# The change in volume per atom, distance to the site's neighbours and substitution energy of point defects in crystals that contain tellurium

The following table gathers 9 point defects in crystals that contain tellurium. For each of them, the change in volume per atom, distance to the site's neighbours and substitution energy were obtained by calculation with PET-OMat-S in UPET.

```
crystal	crystal structure	defect	change in volume (%)	mean distance to neighbours (Å)	substitution energy (eV)
Pb3TeS2	P-3m1	Se-doped, cell of 24 atoms	-1.36	3.14	-0.325
CdCu2SiTe4	I-42m	Bi-doped, cell of 32 atoms	0.50	2.72	1.166
Zn2TeS	R3m	In-doped, cell of 28 atoms	2.67	2.80	0.737
HgCdTe2	R3m	Al-doped, cell of 28 atoms	-0.95	2.68	-0.526
Mg2Cd3Te3Se2	Cm	Bi-doped, cell of 30 atoms	0.79	2.84	1.881
HfTe2	Fd-3m	Ti-doped, cell of 48 atoms	-0.78	2.83	0.524
MnTe	NiAs type	Fe-doped, −3% biaxial strain in the (0001) plane, cell of 36 atoms	-0.56	2.76	0.475
MgCdTe2	P-4m2	Se-doped, cell of 32 atoms	-1.38	2.68	-0.452
PtTeSe	P-3m1	Rh-doped, cell of 24 atoms	-0.55	2.65	-0.044
```

As a broad tendency, the crystals with the larger change in volume per atom are also those with the higher substitution energy, but the tendency admits exceptions. Compare Rh-doped PtTeSe with Ti-doped HfTe2. The change in volume per atom is -0.55 % for Rh-doped PtTeSe and -0.78 % for Ti-doped HfTe2, so that of Rh-doped PtTeSe is larger. Even so, the substitution energy of Rh-doped PtTeSe, -0.044 eV, is lower than that of Ti-doped HfTe2, 0.524 eV. The substitution energy spans a range from -0.526 eV for Al-doped HgCdTe2 up to 1.881 eV for Bi-doped Mg2Cd3Te3Se2.

The energies below are for neutral defects, with the pure elements serving as the source and sink of atoms.